Comparison of crystals that contain cadmium by minimum direct gaps

The table lists minimum direct gaps for 16 crystals that contain cadmium, calculated with HSE06 in the unnamed code. These calculations use structures relaxed earlier with PBE. Unlike the other values, the mean atomic mass follows directly from the formula.

| crystal | mean atomic mass (u) | minimum direct gap (eV) |
|---|---|---|
| Zn2Al2CdO6 (R3m) | 35.7 | 2.2 |
| Mg2ZnCdO4 (Amm2) | 36.3 | 3.0 |
| MgZn3Cd2O6 (C2) | 45.1 | 2.0 |
| ZnCdO2 (P-4m2) | 52.4 | 1.4 |
| CdRh2O4 (spinel) | 54.6 | 2.8 |
| Mg2ZnCd4S7 (R-3m) | 56.3 | 1.6 |
| ZnCd3O4 (C2/m) | 58.3 | 1.0 |
| Cd3HgO4 (C2/m) | 75.2 | 1.4 |
| ZnCdAs4 (F222) | 79.6 | 1.5 |
| Cd7HgSe2S6 (Cm) | 83.6 | 1.6 |
| Cd6Te3SeS2 (P31m) | 100.0 | 0.9 |
| Cd2TeSe (P3m1) | 107.8 | 1.0 |
| CdHgTeS (P-4m2) | 118.2 | 0.5 |
| CdPbTeS (R3m) | 119.8 | 1.5 |
| CdTe (wurtzite) | 120.0 | 1.5 |
| HgCdTe2 (R3m) | 142.1 | 0.4 |

Of all entries, HgCdTe2 shows the smallest minimum direct gap, 0.4 eV, and Mg2ZnCdO4 the largest minimum direct gap, 3.0 eV. Crystals with a larger minimum direct gap tend to have a lower mean atomic mass. Compare Cd7HgSe2S6 with ZnCdO2: the minimum direct gap of Cd7HgSe2S6 is larger at 1.6 eV (against 1.4 eV), but its mean atomic mass of 83.6 u is higher than the 52.4 u of ZnCdO2. Splitting the table gives a mean minimum direct gap of 1.0 eV for the 6 crystals that contain tellurium and 1.9 eV for the rest.